Data set: Poisson's ratio, elastic constant C13 and elastic constant C12 of crystals of space group R-3m

The data set covers 10 crystals of space group R-3m. Their Poisson's ratio, elastic constant C13 and elastic constant C12 are computed values, from LDA calculations run in CP2K 2026.2.

| crystal | Poisson's ratio | C13 (GPa) | C12 (GPa) |
|---|---|---|---|
| Al3GaH12 | 0.14 | 9.9 | 13.05 |
| GaAlN2 | 0.20 | 77.0 | 123.82 |
| SiGe | 0.21 | 35.6 | 45.43 |
| YAlN2 | 0.28 | 100.6 | 140.60 |
| SiSn | 0.29 | 37.5 | 40.13 |
| ZnGeTe2 | 0.30 | 46.7 | 42.46 |
| ZnGeSe2 | 0.30 | 56.3 | 53.44 |
| SnSb2Te2Se2 | 0.33 | 48.8 | 42.41 |
| In2SbP | 0.33 | 53.3 | 52.66 |
| La2Se3 | 0.34 | 14.8 | 24.59 |

Within this table, elastic constant C12 and Poisson's ratio show no clear relationship.